Crystals of space group R3m compared by Poisson's ratio and estimated Vickers hardness

Below are 12 crystals of space group R3m. For each, the table gives Poisson's ratio and estimated Vickers hardness, calculated with SevenNet-0 in SevenNet.

| crystal | Poisson's ratio | estimated Vickers hardness (GPa) |
|---|---|---|
| Al3Ga2As5 | 0.292 | 4.69 |
| Al2Ga5As6P | 0.303 | 4.40 |
| In2AsP | 0.305 | 3.36 |
| Al5SbAs2P2 | 0.306 | 4.74 |
| Si6GeSnC6 | 0.312 | 10.01 |
| Al3InSb2P2 | 0.328 | 3.11 |
| Al7Sb2As2P3 | 0.330 | 3.85 |
| Ga5Sb2As2P | 0.330 | 2.80 |
| GaIn3Sb2P2 | 0.332 | 2.41 |
| Al2In3As4P | 0.332 | 2.91 |
| Al2Ga5Sb4P3 | 0.338 | 2.56 |
| SiGe9 | 0.354 | 2.40 |

Crystals with a higher Poisson's ratio mostly have a lower estimated Vickers hardness. The trend is not strict. Si6GeSnC6 goes against this. Its Poisson's ratio is higher than that of Al2Ga5As6P, 0.312 against 0.303. Yet its estimated Vickers hardness is higher: 10.01 GPa against 4.40 GPa.